The table lists distance to the site's neighbours, density of states near the Fermi level, maximum atomic spin moment and change in volume per atom for 9 manganese-doped crystals, calculated with PBE in the unnamed code.

```
crystal	crystal structure	defect	mean distance to neighbours (Å)	DOS within 0.4 eV of the Fermi level (states/eV per atom)	max. spin moment of an atom (μB)	change in volume (%)
CuAuSn8	C222	Mn-doped, cell of 40 atoms	2.7718	0.5	2.58	-0.4
NiRu3	P-6m2	Mn-doped, +1% biaxial strain in the (0001) plane, cell of 36 atoms	2.6672	1.1	2.83	0.3
AlNi	R-3m	Mn-doped, cell of 32 atoms	2.6375	0.5	2.82	0.7
Pt3IrSi4	Pm	Mn-doped, cell of 32 atoms	2.6026	0.2	1.07	-0.9
TiVSi4	Amm2	Mn-doped, cell of 36 atoms	2.5753	0.5	1.91	-0.3
FeNi3	I4/mmm	Mn-doped, cell of 32 atoms	2.5216	1.0	3.14	0.3
FeCo3B2	Fmm2	Mn-doped, cell of 36 atoms	2.4808	0.9	2.27	0.2
Fe	bcc	Mn-doped, cell of 32 atoms	2.4385	0.9	2.40	0.0
WN	WC type	Mn-doped, cell of 36 atoms	2.2424	0.5	3.22	-0.4
```

The change in volume per atom is largest for Mn-doped AlNi, at 0.7 %, and smallest for Mn-doped Pt3IrSi4, at -0.9 %. Where the density of states near the Fermi level is higher, the change in volume per atom is mostly larger as well. An exception: the density of states near the Fermi level of Mn-doped FeCo3B2 is higher than that of Mn-doped AlNi (0.9 states/eV per atom against 0.5 states/eV per atom), whereas its change in volume per atom is smaller (0.2 % against 0.7 %). Of the crystals listed, 3 contain nickel. Their mean change in volume per atom is 0.4 %, compared with -0.3 % for the others.